**Formation energy and net spin moment per atom computed for crystals of space group Cmm2**

Listed below are 9 crystals of space group Cmm2 with their formation energy and net spin moment per atom, as calculated with PBE in GPAW. Mean atomic masses were taken from the composition given by each formula and were not part of the calculated results.

```
crystal    formation energy (eV/atom)  mean atomic mass (u)  net moment per atom (μB)
Ni3Pt5                         -0.036                143.93                      0.51
Fe8Co5Pd3                       0.010                 66.29                      2.01
MnFeCo2                         0.075                 57.16                      1.90
MnFe4Co3                        0.026                 56.89                      2.09
HfTaNbVO8                      -2.765                 52.61                      0.25
HfTiNb2O8                      -2.855                 45.01                      0.16
Ti2IrRuO8                      -1.904                 43.08                      0.08
MnCoF4                         -1.989                 31.64                      0.00
TiNbV2O8                       -2.574                 30.89                      0.25
```

Crystals with a higher mean atomic mass tended to have a larger net spin moment per atom as well. The tendency did not hold for Ni3Pt5 and MnFe4Co3. With a higher mean atomic mass (143.93 u against 56.89 u), Ni3Pt5 nevertheless had the smaller net spin moment per atom of the two (0.51 μB against 2.09 μB). The largest net spin moment per atom was calculated for MnFe4Co3, at 2.09 μB, and the smallest net spin moment per atom for MnCoF4, at 0.00 μB. Divided into the 3 crystals that contain iron and the remaining ones, the table gave mean values of net spin moment per atom of 2.00 μB and 0.21 μB.